# Calculated volume per atom and formation energy of crystals that contain hafnium

I used MACE with MACE-MPA-0 to calculate the volume per atom and formation energy for 10 crystals that contain hafnium. The table gives the values I obtained.

| crystal | structure | volume per atom (Å³) | formation energy (eV/atom) |
|---|---|---|---|
| HfFeNi | P-4m2 | 14.1 | -0.402 |
| Hf2VRh | I4_1/amd | 17.6 | -0.439 |
| HfTe | WC type | 23.1 | -0.633 |
| Hf2SeS3 | Imm2 | 24.1 | -1.513 |
| ZrHfS3O | Imma | 19.7 | -1.860 |
| HfNbSn2O8 | P-4m2 | 11.8 | -2.395 |
| HfPbO3 | Amm2 | 14.6 | -2.732 |
| Hf2SiGeO8 | C2/m | 10.7 | -2.886 |
| Hf3SnO8 | Cmmm | 11.0 | -3.127 |
| ZrHf2TaO8 | Amm2 | 11.2 | -3.392 |

At the top of the range for formation energy is HfFeNi with -0.402 eV/atom, and at the bottom is ZrHf2TaO8 with -3.392 eV/atom. There is a rough trend in the table. The crystals with a higher formation energy usually also have a larger volume per atom. I noticed at least one case that does not fit. With -0.402 eV/atom, the formation energy of HfFeNi is higher than the -1.513 eV/atom of Hf2SeS3, but the volume per atom of HfFeNi is smaller, at 14.1 Å³ against 24.1 Å³. Likewise, Hf2SiGeO8 has a higher formation energy than ZrHf2TaO8 (-2.886 eV/atom and -3.392 eV/atom), while the volume per atom I calculated for Hf2SiGeO8, 10.7 Å³, is smaller than the 11.2 Å³ I got for ZrHf2TaO8. If I only take the 6 crystals that contain oxygen, the mean formation energy is -2.732 eV/atom. The other crystals give a mean of -0.747 eV/atom.